Films that contain silicon: density of states near the Fermi level and work function

Here we look at 7 films that contain silicon. For each one, the density of states near the Fermi level and work function were calculated with revPBE, using VASP 6.6.1. Before these calculations, the crystal structures were relaxed with a different method, PBEsol.

<table>
<tr><th>crystal</th><th>crystal structure</th><th>film</th><th>DOS within 0.2 eV of the Fermi level (states/eV per atom)</th><th>work function (eV)</th></tr>
<tr><td>HfTiSi2(100)</td><td>Pmn2_1</td><td>7.4 Å</td><td>0.62</td><td>3.6</td></tr>
<tr><td>TiNbSi4(110)</td><td>F222</td><td>8.3 Å</td><td>0.52</td><td>4.0</td></tr>
<tr><td>Cu3Si(100)</td><td>I4/mmm</td><td>7.2 Å</td><td>0.26</td><td>4.5</td></tr>
<tr><td>WSiGe(100)</td><td>C2/m</td><td>4.1 Å</td><td>0.51</td><td>4.6</td></tr>
<tr><td>HfTiSi2Ge2(100)</td><td>C2</td><td>8.7 Å</td><td>0.48</td><td>4.0</td></tr>
<tr><td>PdPtSi2(100)</td><td>Pmn2_1</td><td>7.1 Å</td><td>0.38</td><td>4.7</td></tr>
<tr><td>Ti2SiGe(010)</td><td>P-6m2</td><td>5.2 Å</td><td>0.87</td><td>3.7</td></tr>
</table>

The work function and the density of states near the Fermi level tend to move in opposite directions in this table, although not without exception. Compare WSiGe(100) with Cu3Si(100). Although WSiGe(100) has the larger work function of the two (4.6 eV and 4.5 eV), its density of states near the Fermi level of 0.51 states/eV per atom is higher than the 0.26 states/eV per atom of Cu3Si(100).